# Table of band gaps for crystals that contain indium

Calculated here with LDA in SIESTA 5.4.2: band gaps of 11 crystals that contain indium, one row per crystal. Relaxation of the structures was done separately, with PBE, ahead of these runs. Unlike the other columns, the mean atomic mass was not obtained from the calculations. It follows from the formula.

```
crystal       structure  mean atomic mass (u)  band gap (eV)
YAl6InO12            P1                    28          3.267
ScAlInN3           I4mm                    38          0.802
Sc2InN3           P-3m1                    41          0.927
ScAlIn2N4          P4mm                    45          0.448
ScIn3O6              R3                    49          1.853
Mn2In2N3Cl3       P-6m2                    49          0.000
In2O3              R-3c                    56          0.770
AlGaIn4P6            Pm                    62          0.722
AlGaIn3Sb3N2         Cm                    83          0.000
GaInSb2             R3m                   107          0.000
In3Ag5            P-3m1                   110          0.000
```

There is a general tendency for a higher mean atomic mass to come with a smaller band gap. An exception is AlGaIn4P6 against Mn2In2N3Cl3. Its mean atomic mass is higher (62 u against 49 u), yet its band gap is larger (0.722 eV against 0.000 eV). One more exception: ScIn3O6 has a higher mean atomic mass than ScAlInN3 (49 u against 38 u), and yet its band gap of 1.853 eV is larger than ScAlInN3's 0.802 eV.

Whether every crystal listed here can actually be made is not settled by calculations like these, and some are known only on paper.